I calculated the defect formation energy, outward shift of the neighbours and maximum shift of a host atom of 12 sodium vacancies with PBE, using GPAW 26.7.0, and the table lists the results.

```
crystal     crystal structure                                                                  defect  defect formation energy (eV)  mean outward shift of neighbours (Å)  max. shift of a host atom (Å)
Na2SeO4                  Fddd                                            Na vacancy, cell of 27 atoms                         4.961                                 0.130                          0.220
KNaCl2                   R-3m                                            Na vacancy, cell of 27 atoms                         4.870                                 0.215                          0.237
NaBiBr2F2                P4mm     Na vacancy, +2% biaxial strain in the (001) plane, cell of 23 atoms                         4.285                                 0.115                          0.117
Na3BrCl2                P-6m2                             Na vacancy (next to 6 Cl), cell of 23 atoms                         4.081                                 0.136                          0.537
Na5AgF6                  P2/m                              Na vacancy (site 3 of 3), cell of 23 atoms                         4.053                                 0.131                          0.267
NaScO2                   R-3m                                            Na vacancy, cell of 27 atoms                         3.786                                 0.066                          0.067
NaAgCl2                  P2/m                              Na vacancy (site 2 of 2), cell of 23 atoms                         3.519                                 0.058                          0.228
NaAlO2                   R-3m  Na vacancy, +1.2% biaxial strain in the (0001) plane, cell of 27 atoms                         3.456                                 0.043                          0.094
NaCuSe                   Cmme   Na vacancy, +0.8% biaxial strain in the (110) plane, cell of 23 atoms                         1.291                                -0.035                          0.090
NaBr                     R-3m   Na vacancy, +1.5% biaxial strain in the (111) plane, cell of 31 atoms                         0.971                                 0.117                          0.118
Na2Al2SiGe               P4mm        Na vacancy (next to 4 Al, 1 Ge, 4 Na and 4 Si), cell of 23 atoms                         0.842                                -0.052                          0.124
NaAlGe                 P4/nmm                                            Na vacancy, cell of 23 atoms                         0.825                                -0.052                          0.118
```

A larger outward shift of the neighbours mostly goes with a higher defect formation energy in this table. Compare the Na vacancy in NaBr and the Na vacancy in NaAgCl2. Although the outward shift of the neighbours of the Na vacancy in NaBr (0.117 Å) is larger than that of the Na vacancy in NaAgCl2 (0.058 Å), the defect formation energy of the Na vacancy in NaBr (0.971 eV) is lower than that of the Na vacancy in NaAgCl2 (3.519 eV). I compared the 3 crystals that contain aluminium with the remainder. Their mean defect formation energy is 1.708 eV, that of the others 3.535 eV. A near match in outward shift of the neighbours (0.115 Å for the Na vacancy in NaBiBr2F2, 0.117 Å for the Na vacancy in NaBr) does not bring a match in defect formation energy, which is 4.285 eV and 0.971 eV respectively.

Defect energies in this entry are for neutral defects whose atoms are exchanged with the pure elements.